# Computed bulk modulus and formation energy across a set of crystals that contain oxygen

All values of bulk modulus and formation energy in this table come from MACE-MPA-0 calculations performed with MACE 0.3.16 on 10 crystals that contain oxygen.

```
crystal             structure  bulk modulus (GPa)  formation energy (eV/atom)
K2ZrAlBO6                 R3m                42.1                       -2.69
CsRbNa4B2O6              Pmm2                43.3                       -2.07
Cu4SeSO10                  Cm                62.2                       -0.90
BaSrScNbO6             P4/nmm               144.3                       -3.17
CaZrTa2O8                  C2               153.6                       -3.22
ZrGeO3       cubic perovskite               155.9                       -2.09
NaTaO2               P6_3/mmc               171.1                       -2.24
ZnCuO2                 P4/mmm               180.6                       -0.98
CaNbO3       cubic perovskite               191.5                       -2.80
LiAl10CuO16              P2/m               205.1                       -2.92
```

No clear relation between the formation energy and the bulk modulus is apparent in this table.